Gap between filled and empty levels and maximum shift of a host atom of point defects in crystals that contain magnesium

The gap between filled and empty levels and maximum shift of a host atom given here for 8 point defects in crystals that contain magnesium come from PBEsol calculations in VASP.

```
crystal    crystal structure                                             defect  gap between filled and empty levels (eV)  max. shift of a host atom (Å)
CaMg2Bi2               P-3m1                Bi-on-Mg antisite, cell of 30 atoms                                     0.000                            0.2
Mg3CdF8                 Pmmm          F vacancy (site 2 of 4), cell of 35 atoms                                     0.000                            0.4
MgO                 wurtzite                  Li interstitial, cell of 49 atoms                                     0.000                            0.2
MgZn3O4                I-42m  Mg-on-Zn antisite (site 1 of 2), cell of 32 atoms                                     1.396                            0.0
MgAlGaO4                Imma                       Mg vacancy, cell of 27 atoms                                     0.049                            0.1
Mg2Zn3O5                Imm2  Mg-on-Zn antisite (site 2 of 2), cell of 30 atoms                                     1.589                            0.0
Mg4SiGeO8               P3m1          O vacancy (site 3 of 4), cell of 27 atoms                                     3.240                            0.2
MgSiO3                  C2/m                   F interstitial, cell of 31 atoms                                     0.000                            0.6
```

The maximum shift of a host atom mostly falls as the gap between filled and empty levels rises, being smaller in crystals whose gap between filled and empty levels is larger. The tendency fails for the O vacancy in Mg4SiGeO8 compared with the Mg-on-Zn antisite in MgZn3O4: gap between filled and empty levels 3.240 eV against 1.396 eV, yet maximum shift of a host atom 0.2 Å against 0.0 Å, so its maximum shift of a host atom is larger despite its larger gap between filled and empty levels.